Computed band gaps for a set of crystals of space group R-3m that contain selenium

For 8 crystals of space group R-3m that contain selenium, the band gaps were calculated with MS2, using VASP 6.6.1. The results are gathered in the table below. The crystal structures were relaxed beforehand with PBEsol, a different method from the one used for these values. The column with the mean atomic mass is not calculated. Its values follow from the formula of each crystal.

\begin{tabular}{lrr}
\hline
crystal & mean atomic mass (u) & band gap (eV) \\
\hline
Pb5SeS4 & 124.3 & 0.365 \\
AgSbSe2 & 96.9 & 0.000 \\
Sn2SeS & 87.1 & 0.000 \\
Ge2TeSe & 88.0 & 0.191 \\
AgAsSe2 & 85.2 & 0.000 \\
Pb2TeSe & 155.2 & 0.519 \\
Pb2SeS & 131.4 & 0.350 \\
AgBiSe2 & 118.7 & 0.199 \\
\hline
\end{tabular}

Among the crystals, 3 contain lead. Their mean band gap is 0.411 eV, against 0.078 eV for the other crystals. If we compare the mean atomic mass with the band gap, we see a general tendency for a higher mean atomic mass to come with a larger band gap. AgSbSe2 and Ge2TeSe are one example that goes against this tendency. AgSbSe2 has the higher mean atomic mass (96.9 u against 88.0 u), but its band gap is smaller: 0.000 eV against 0.191 eV.